# Calculated density and formation energy for crystals that contain germanium

The numbers below are calculated, not measured: density and formation energy for 13 crystals that contain germanium, obtained with PBE in VASP.

\begin{tabular}{lrrr}
\hline
crystal & structure & density (g/cm³) & formation energy (eV/atom) \\
\hline
CaGeCO & P3m1 & 3.32 & -0.0185 \\
CsGeCl3 & cubic perovskite & 3.40 & -1.3589 \\
GeSnSb4S8 & P1 & 3.78 & -0.2278 \\
Mg4Si2GeSnN8 & P1 & 3.97 & -0.8064 \\
Ca3SiGe5 & R3 & 4.05 & -0.4427 \\
Si5GeSn2C4 & Pm & 4.53 & 0.6129 \\
Si3GeO8 & Cmmm & 4.67 & -2.3478 \\
Si2Ge3Sn2C & Fmm2 & 4.99 & 0.2559 \\
Gd3AlGe & Pm-3m & 5.84 & -0.1171 \\
TiNbSi2Ge2 & F222 & 6.16 & -0.4481 \\
CdCuGe2O6 & R3 & 6.27 & -1.2490 \\
HfNbSiGe & Pmmm & 8.91 & -0.3389 \\
W3MoSi7Ge & Amm2 & 9.14 & -0.3158 \\
\hline
\end{tabular}

The density ranges from 3.32 g/cm³ for CaGeCO up to 9.14 g/cm³ for W3MoSi7Ge. If you compare the density column with the formation energy column, there is no clear pattern between them in this set.